For 13 crystals that contain tantalum, the table gives the formation energy, density and mean nearest-neighbour distance as calculated with PBEsol in Quantum ESPRESSO. Only the formula is needed for the mean atomic mass, so it does not depend on the calculations.

| crystal | structure | formation energy (eV/atom) | density (g/cm³) | mean nearest-neighbour distance (Å) | mean atomic mass (u) |
|---|---|---|---|---|---|
| SrLi2TaNbO7 | I4mm | -2.822 | 5.757 | 2.026 | 40.61 |
| SrLi2TaNbO7 | Cmmm | -2.823 | 5.758 | 2.027 | 40.61 |
| KNaTa2O6 | Amm2 | -2.736 | 6.977 | 2.126 | 52.00 |
| Ta2NbVO8 | Pmmm | -2.632 | 7.720 | 1.999 | 52.81 |
| Zr2TiTaSi4 | Pmm2 | -0.558 | 6.618 | 2.611 | 65.45 |
| Ta2Mo3C5 | P-6m2 | -0.244 | 11.140 | 2.190 | 70.98 |
| TaAl2Co | I-4m2 | -0.177 | 8.656 | 2.692 | 73.46 |
| Ta2VWSi6Ge2 | I4mm | -0.407 | 8.951 | 2.618 | 75.87 |
| Ta2WSi6 | C222 | -0.509 | 9.441 | 2.545 | 79.36 |
| TaNbCo4 | P-6m2 | -0.202 | 11.549 | 2.471 | 84.93 |
| NaTaSe3 | R3c | -0.699 | 6.167 | 2.528 | 88.17 |
| Hf2Ta3C5 | R-3m | -0.835 | 13.958 | 2.242 | 95.99 |
| TaNb3W4 | Cmmm | -0.043 | 15.061 | 2.734 | 149.38 |

In most cases, a crystal with a higher formation energy also has a larger mean nearest-neighbour distance. The tendency does not hold for Ta2Mo3C5 and Zr2TiTaSi4: Ta2Mo3C5 has the higher formation energy, -0.244 eV/atom against -0.558 eV/atom, but a smaller mean nearest-neighbour distance, 2.190 Å against 2.611 Å. For the formation energy, the extremes are TaNb3W4 at -0.043 eV/atom and SrLi2TaNbO7 (Cmmm) at -2.823 eV/atom. A mean formation energy of -2.753 eV/atom is found for the 4 crystals that contain oxygen, and one of -0.408 eV/atom for the others.

Not all of these crystals are necessarily possible to make, and some exist only on paper. Calculations like these cannot settle that question.